# Computed minimum direct gaps for crystals that contain caesium

For 13 crystals that contain caesium, the minimum direct gaps have been calculated with PBE, using ABINIT. The results are collected in the table below. The mean atomic mass listed in the table is not a result of the calculations but follows directly from the chemical formula.

```
crystal                    mean atomic mass (u)  minimum direct gap (eV)
CsAuI3 (I4/mmm)                             142                     0.73
CsPt2Se3 (R-3m)                             127                     1.02
Cs3HBr2 (P-6m2)                              93                     3.04
CsPbF3 (I4/mcm)                              79                     3.13
Cs4SnO4 (C2/c)                               79                     2.42
CsHgF3 (cubic perovskite)                    78                     2.40
Cs3BiSbCl9 (P3m1)                            75                     2.88
Cs4BiSbCl12 (P-3m1)                          72                     0.62
Cs3K3Br2O2 (Fmmm)                            71                     0.52
Cs3Na3Br2O2 (Fmmm)                           66                     0.98
Cs2Ga2SO3 (R-3m)                             61                     1.91
Cs2Al2SO3 (R-3m)                             50                     3.55
CsNaF2 (P4/mmm)                              48                     4.17
```

- No clear relation between minimum direct gap and mean atomic mass is apparent in this table.
- Taking separately the 3 crystals that contain fluorine, one obtains a mean minimum direct gap of 3.23 eV. The other crystals give a mean of 1.77 eV.
- Among all entries, the minimum direct gap is largest for CsNaF2, with 4.17 eV, and smallest for Cs3K3Br2O2, with 0.52 eV.